## Results for crystals of space group R3m: formation energy and maximum atomic spin moment

The table lists formation energy and maximum atomic spin moment for 6 crystals of space group R3m, calculated with PBE in VASP 6.6.1.

<table>
<tr><th>crystal</th><th>formation energy (eV/atom)</th><th>max. spin moment of an atom (μB)</th></tr>
<tr><td>CaCdFe4O8</td><td>-1.41</td><td>3.52</td></tr>
<tr><td>Zr3MnFe8</td><td>-0.22</td><td>3.43</td></tr>
<tr><td>YZr2Co9</td><td>-0.21</td><td>1.28</td></tr>
<tr><td>Hf6Mn8Fe8Si7</td><td>-0.53</td><td>2.01</td></tr>
<tr><td>Zr3TaFe8</td><td>-0.26</td><td>1.85</td></tr>
<tr><td>GaFeAs2O6</td><td>-1.29</td><td>3.96</td></tr>
</table>

Where the maximum atomic spin moment is larger, the formation energy is lower in most cases. The comparison between Zr3MnFe8 and Hf6Mn8Fe8Si7 breaks the pattern. The maximum atomic spin moment is 3.43 μB for Zr3MnFe8 and 2.01 μB for Hf6Mn8Fe8Si7, but the formation energy of Zr3MnFe8, -0.22 eV/atom, is higher than the -0.53 eV/atom found for Hf6Mn8Fe8Si7. The formation energy ranges from -1.41 eV/atom for CaCdFe4O8 to -0.21 eV/atom for YZr2Co9. The mean formation energy is -0.23 eV/atom among the 3 crystals that contain zirconium and -1.08 eV/atom among the rest.